For 15 films with (110) faces that contain palladium, the work function, net spin moment per atom, density of states near the Fermi level and surface energy below were calculated with PBE in VASP.

```
crystal        crystal structure   film  work function (eV)  net moment per atom (μB)  DOS within 0.2 eV of the Fermi level (states/eV per atom)  surface energy (J/m²)
NiAg2Pd(110)                Pmmm  4.6 Å                4.86                       0.2                                                       1.02                    1.0
NiAu2Pd(110)              P4/mmm  4.1 Å                5.31                       0.2                                                       1.31                    1.3
Ni2PdPt(110)                Pmmm  8.7 Å                5.16                       0.6                                                       1.64                    1.6
NiPd(110)                 P4/mmm  7.7 Å                4.98                       0.6                                                       1.73                    1.7
Ni3Pd2(110)               I4/mmm  7.6 Å                4.96                       0.6                                                       1.72                    1.7
MnAlNiPd(110)               P4mm  6.3 Å                4.54                       1.0                                                       0.47                    1.4
FePd3(110)                  Pmmm  4.5 Å                4.97                       1.0                                                       0.89                    1.4
MnZnPd2(110)                Pmmm  9.0 Å                4.58                       1.1                                                       0.39                    1.2
Co2Pd(110)                I4/mmm  9.4 Å                4.76                       1.3                                                       1.07                    1.9
MnCoPd2(110)                Pmmm  8.9 Å                4.69                       1.6                                                       1.00                    1.4
FeCo2Pd(110)                P4mm  7.5 Å                4.61                       1.7                                                       0.98                    2.0
Fe3Pd2Pt(110)             P4/mmm  7.7 Å                4.65                       1.7                                                       0.99                    1.9
FePd(110)                 P4/mmm  5.7 Å                4.58                       1.7                                                       1.00                    1.8
Fe2PdPt(110)              P4/mmm  3.8 Å                4.81                       1.8                                                       1.05                    1.9
MnCo2Pd(110)                P4mm  7.8 Å                4.47                       1.9                                                       0.91                    1.8
```

The largest work function belongs to NiAu2Pd(110), at 5.31 eV, and the smallest work function to MnCo2Pd(110), at 4.47 eV. Crystals with a higher density of states near the Fermi level mostly have a larger work function. MnCoPd2(110) and FePd3(110) go against it. Although the density of states near the Fermi level of MnCoPd2(110) (1.00 states/eV per atom) is higher than that of FePd3(110) (0.89 states/eV per atom), its work function (4.69 eV) is smaller than the 4.97 eV of FePd3(110).